The density and lattice parameter a of 12 crystals of space group P3m1 that contain selenium were calculated with PBE in the unnamed code and are listed below.

```
crystal      density (g/cm³)  a (Å)
Mg2Hg2TeSe3              5.5  4.430
MgCdSeS                  3.9  4.210
GaCuSe2                  5.3  4.023
BeCdTeSe                 5.2  4.163
Cu6SeS5                  4.8  3.831
Mg2Cd2TeSe3              4.4  4.405
Be3Cd3Se5S               4.8  3.949
Mg2Zn4Se5S               4.2  4.071
ZrCdSeC                  5.2  4.033
Mg2Cd4Se5S               4.5  4.309
ZrZnSeC                  5.1  3.788
Mg2Zn2TeSe3              4.2  4.219
```

The density does not follow the lattice parameter a in any clear way. The density rises step by step along Mg2Zn2TeSe3 4.2 g/cm³, Mg2Cd2TeSe3 4.4 g/cm³, Mg2Hg2TeSe3 5.5 g/cm³, where one element is replaced by the next in its group.